# Crystals that contain gallium: density and bulk modulus

In this exercise we work with 15 crystals that contain gallium, whose density and bulk modulus were computed at the PET-OMat-S level in UPET.

```
crystal                  density (g/cm³)  bulk modulus (GPa)
GaFe3C (Pm-3m)                      7.92               200.4
MnGa4FeO8 (F-43m)                   5.48               159.1
Sr2GaSbO6 (Fm-3m)                   6.04               146.4
Ga2PN (P-4m2)                       4.80               106.2
Al2Ga2P3N (I-42m)                   3.48                93.0
Ga3AsP2 (Imm2)                      4.40                70.0
GaP (R-3m)                          3.97                66.9
AlGaIn2As3P (Pmm2)                  4.70                57.5
AlGaIn4As3P3 (Cm)                   4.65                57.3
AlGa3Sb2P2 (I2_12_12_1)             4.46                57.3
GaInSe3 (P6_3/mmc)                  5.41                52.3
Al2Ga2Sb3P (Cmm2)                   4.43                51.8
Ga2In4SbAs5 (C2)                    5.28                48.8
Ga4Sb3As (P-43m)                    5.25                47.2
GaInBiSb (R3m)                      6.08                34.7
```

Comparing density with bulk modulus row by row, no consistent pattern appears.